### Crystals of space group P3m1: density of states near the Fermi level and lattice parameter a

The following 7 crystals of space group P3m1 are listed with their density of states near the Fermi level and lattice parameter a, as calculated with r2SCAN+D4 in the unnamed program. The mean atomic mass requires no calculation beyond the formula, so it is not a computed result.

```
crystal     DOS within 0.2 eV of the Fermi level (states/eV per atom)  mean atomic mass (u)  a (Å)
GaCuO2                                                          0.372                 41.32   3.15
Ga2PN                                                           0.061                 46.11   3.50
AlSb2AsP2                                                       0.089                 67.90   3.85
Al2GaBiAs2                                                      0.032                 80.42   4.15
Ga2Au2Se3S                                                      0.286                100.29   4.18
Ga2Ag2Se3S                                                      0.223                 78.02   4.21
GaIn2Sb3                                                        0.022                110.77   4.52
```

- Crystals with a higher mean atomic mass tend to have a larger lattice parameter a as well.
- One counterexample is Al2GaBiAs2, whose mean atomic mass of 80.42 u is higher than that of Ga2Ag2Se3S (78.02 u), although its lattice parameter a, 4.15 Å, is smaller than the 4.21 Å of Ga2Ag2Se3S.
- The lattice parameter a ranges from 3.15 Å for GaCuO2 to 4.52 Å for GaIn2Sb3.